# Computed elastic constant C12, minimum optical phonon frequency and elastic constant C33 of crystals that contain copper

The table lists elastic constant C12, minimum optical phonon frequency and elastic constant C33 for 14 crystals that contain copper. All values were calculated with PET-OMat-S in UPET 0.3.1.

| crystal | C12 (GPa) | min. optical phonon at Γ (cm⁻¹) | C33 (GPa) |
|---|---|---|---|
| Al3NiCuPt (P4mm) | 143.3 | 83 | 190.50 |
| CoNi2Cu2 (R-3m) | 121.9 | 78 | 315.04 |
| CuAgRu (P3m1) | 139.2 | 75 | 241.89 |
| TiCoCu2 (P4mm) | 170.9 | 152 | 196.02 |
| La2CuAu (P4/mmm) | 40.5 | 50 | 87.42 |
| Nb2Cu3 (I4/mmm) | 179.4 | 123 | 202.85 |
| CuSbTe2 (R3m) | 33.8 | 21 | 64.32 |
| Co2CuAg (P3m1) | 123.5 | 61 | 225.88 |
| In2CuAuSn4 (P-3m1) | 32.1 | 33 | 31.41 |
| Ti2CuIr (P4/mmm) | 161.3 | 99 | 207.80 |
| MnZnAlCu (P4mm) | 57.2 | 58 | 133.04 |
| Sc3HfCu8 (R3m) | 81.9 | 50 | 168.75 |
| KCuMoN2 (P-4m2) | 114.3 | 45 | 94.98 |
| CoNi2Cu (R-3m) | 124.9 | 97 | 337.28 |

Sorting by the minimum optical phonon frequency roughly sorts the crystals by the elastic constant C12 as well, in the same direction. MnZnAlCu and KCuMoN2 go against the tendency. The minimum optical phonon frequency is higher for MnZnAlCu, at 58 cm⁻¹ against 45 cm⁻¹. Its elastic constant C12 is still lower, at 57.2 GPa against 114.3 GPa. For the elastic constant C12, In2CuAuSn4 marks the low end of the table and Nb2Cu3 the high end.